### Calculated substitution energy and distance to the site's neighbours of point defects in crystals that contain tellurium

The table lists the substitution energy and distance to the site's neighbours of 11 point defects in crystals that contain tellurium, which we calculate with PET-MAD-S 1.6 in UPET.

| crystal | crystal structure | defect | substitution energy (eV) | mean distance to neighbours (Å) |
|---|---|---|---|---|
| Bi2TeO2 | I4/mmm | Sn-doped, cell of 25 atoms | 0.1 | 2.28 |
| Pb5TeSeS3 | R3m | Al-doped, cell of 40 atoms | 0.0 | 2.53 |
| Mg2Zn4Te3S3 | Cm | Ga-doped, cell of 36 atoms | 0.7 | 2.53 |
| ZnCu2GeTe4 | I-42m | Si-doped, cell of 32 atoms | 0.0 | 2.57 |
| ZnTe | zinc blende | Sb-doped, cell of 32 atoms | 1.4 | 2.57 |
| ZnCu2SiTe4 | I-42m | Bi-doped, cell of 32 atoms | 1.3 | 2.63 |
| Hg2TeS | R3m | Li-doped, cell of 28 atoms | -1.8 | 2.64 |
| Hf5Te4 | I4/m | Se-doped, cell of 27 atoms | -0.6 | 2.80 |
| GaTe | rock salt | Si-doped, cell of 54 atoms | 0.9 | 2.89 |
| InSb3Te6 | – | Cl-doped, sheet, cell of 20 atoms | -0.7 | 2.93 |
| ZnAu2SnTe4 | I-42m | Bi-doped, cell of 32 atoms | 0.6 | 3.00 |

The distance to the site's neighbours does not follow the substitution energy in any clear way in this set. Sn-doped Bi2TeO2 gives the smallest distance to the site's neighbours we find in this table, 2.28 Å, while Bi-doped ZnAu2SnTe4 gives the largest distance to the site's neighbours, 3.00 Å. The defects are neutral, and their energies refer to atoms exchanged with the pure elements.